We calculated the mean nearest-neighbour distance and in-plane Young's modulus of 6 single layers that contain sulfur with PET-MAD-S 1.6 as implemented in UPET 0.3.1, and the table that follows reports the values obtained.

```
crystal  mean nearest-neighbour distance (Å)  in-plane Young's modulus (N/m)
Mo3SeS5                               2.4203                          120.21
PtS2                                  2.3945                           72.04
HfS2                                  2.5465                           71.41
HfSeS                                 2.5881                           68.82
PbS                                   2.6639                           47.94
SnPbSeS                               2.6674                           44.14
```

The calculated mean nearest-neighbour distance reaches its largest value for SnPbSeS, namely 2.6674 Å, and its smallest for PtS2, namely 2.3945 Å. The in-plane Young's modulus and the mean nearest-neighbour distance broadly move in opposite directions, so that crystals whose in-plane Young's modulus is higher usually have a smaller mean nearest-neighbour distance. Not all crystals follow the trend, as Mo3SeS5 and PtS2 show. The in-plane Young's modulus is higher for Mo3SeS5 (120.21 N/m versus 72.04 N/m), but the mean nearest-neighbour distance of Mo3SeS5, 2.4203 Å, is larger than that of PtS2, 2.3945 Å.